Calculated maximum zone-centre phonon frequency without LO shift and mean nearest-neighbour distance of crystals that contain tin

Listed below are maximum zone-centre phonon frequency without LO shift and mean nearest-neighbour distance for 11 crystals that contain tin. None of the values is measured, since all come from PBEsol calculations in GPAW.

<table>
<tr><th>crystal</th><th>structure</th><th>max. phonon at Γ, no LO shift (cm⁻¹)</th><th>mean nearest-neighbour distance (Å)</th></tr>
<tr><td>SnPbTeSe</td><td>R3m</td><td>122.53</td><td>3.0407</td></tr>
<tr><td>InNiSn</td><td>half-Heusler</td><td>182.22</td><td>2.6541</td></tr>
<tr><td>Ag2SnTe3</td><td>Cmc2_1</td><td>189.34</td><td>2.7349</td></tr>
<tr><td>PbSnS2</td><td>P4/nmm</td><td>207.43</td><td>2.8623</td></tr>
<tr><td>CdSnAs2</td><td>I-42d</td><td>224.00</td><td>2.6242</td></tr>
<tr><td>Si3Ge3Sn2</td><td>P3m1</td><td>400.96</td><td>2.4761</td></tr>
<tr><td>Si5Sn3</td><td>P-43m</td><td>425.40</td><td>2.4682</td></tr>
<tr><td>Si7Sn</td><td>R3</td><td>476.29</td><td>2.3810</td></tr>
<tr><td>Zn3SnO4</td><td>P3m1</td><td>537.94</td><td>2.0037</td></tr>
<tr><td>Hf2GeSnO8</td><td>P2/m</td><td>789.78</td><td>1.9983</td></tr>
<tr><td>SiGeSn2O8</td><td>I-4</td><td>850.29</td><td>1.7949</td></tr>
</table>

In most cases, a higher maximum zone-centre phonon frequency without LO shift goes with a smaller mean nearest-neighbour distance. The trend does not hold for PbSnS2 relative to InNiSn. The maximum zone-centre phonon frequency without LO shift is higher for PbSnS2 (207.43 cm⁻¹) than for InNiSn (182.22 cm⁻¹). The mean nearest-neighbour distance of PbSnS2 (2.8623 Å) is nonetheless larger than that of InNiSn (2.6541 Å).

The calculations do not establish that all of these crystals can be made. Several exist only as theoretical structures.